For 10 crystals of space group P4/mmm, the Poisson's ratio and Grüneisen parameter were calculated with PBEsol, using Quantum ESPRESSO, and are given in the following table.

```
crystal  Poisson's ratio  Grüneisen parameter at 300 K
Mg4SiPb           0.2289                         1.432
ZrAl              0.2738                         1.483
K2HCl             0.2530                         1.564
ScHfN2            0.2029                         1.667
HfTaC2            0.2095                         1.789
Sc2SbP            0.2612                         1.804
ScAlIn2           0.2730                         1.899
CaCdF4            0.3354                         1.919
ScAlIr2           0.2999                         1.946
Y2SeS             0.3138                         1.952
```

Crystals with a larger Grüneisen parameter tend to have a higher Poisson's ratio as well. A counterexample is provided by HfTaC2 and ZrAl. The Grüneisen parameter is 1.789 for HfTaC2 and 1.483 for ZrAl, so that of HfTaC2 is larger. The Poisson's ratio is 0.2095 for HfTaC2 and 0.2738 for ZrAl, so that of HfTaC2 is lower. The Poisson's ratio ranges from 0.2029 for ScHfN2 to 0.3354 for CaCdF4.